This page collects the elastic constant C11, bulk modulus, maximum zone-centre phonon frequency without LO shift and shear modulus of 19 crystals of three elements, as calculated with AM05 in SIESTA.

```
crystal,structure,C11 (GPa),bulk modulus (GPa),"max. phonon at Γ, no LO shift (cm⁻¹)",shear modulus (GPa)
CaIn2Te4,I-4,57,21,182.4,7
Li2GeN2,I4/mmm,58,42,923.6,11
Hg4Se3S,P3m1,72,53,258.0,13
MgZnSe2,P6_3mc,77,50,324.5,19
BaClF,P4/nmm,79,47,286.0,20
LiAlSn,half-Heusler,81,46,305.8,34
SnClF,P4/nmm,89,54,291.4,20
CaClF,P4/nmm,98,55,336.8,28
Zn2HgS3,P3m1,102,65,331.0,26
Zn6Se5S,P3m1,106,72,339.1,25
Ga2SbP,P-4m2,121,61,324.5,39
Al2SbP,P-4m2,123,65,388.1,37
Cd2NF,R-3m,163,97,399.5,33
SrMg2N2,P4mm,176,76,604.7,32
SiCO4,F-43m,220,172,1288.3,60
BaSnO3,cubic perovskite,265,131,611.0,95
AlInO3,R3m,285,185,648.5,86
VCoSi,half-Heusler,347,204,382.1,108
Zr2BC,R-3m,349,200,613.5,118
```

The maximum zone-centre phonon frequency without LO shift ranges from 182.4 cm⁻¹ for CaIn2Te4 up to 1288.3 cm⁻¹ for SiCO4. On the whole, crystals with a higher elastic constant C11 also have a higher maximum zone-centre phonon frequency without LO shift, though the trend is not strict. Comparing Ga2SbP and Li2GeN2 shows an exception. The elastic constant C11 is higher for Ga2SbP (121 GPa) than for Li2GeN2 (58 GPa). The maximum zone-centre phonon frequency without LO shift, however, is lower for Ga2SbP (324.5 cm⁻¹) than for Li2GeN2 (923.6 cm⁻¹). The 3 crystals that contain oxygen have a mean maximum zone-centre phonon frequency without LO shift of 849.3 cm⁻¹, compared with 393.2 cm⁻¹ for the rest.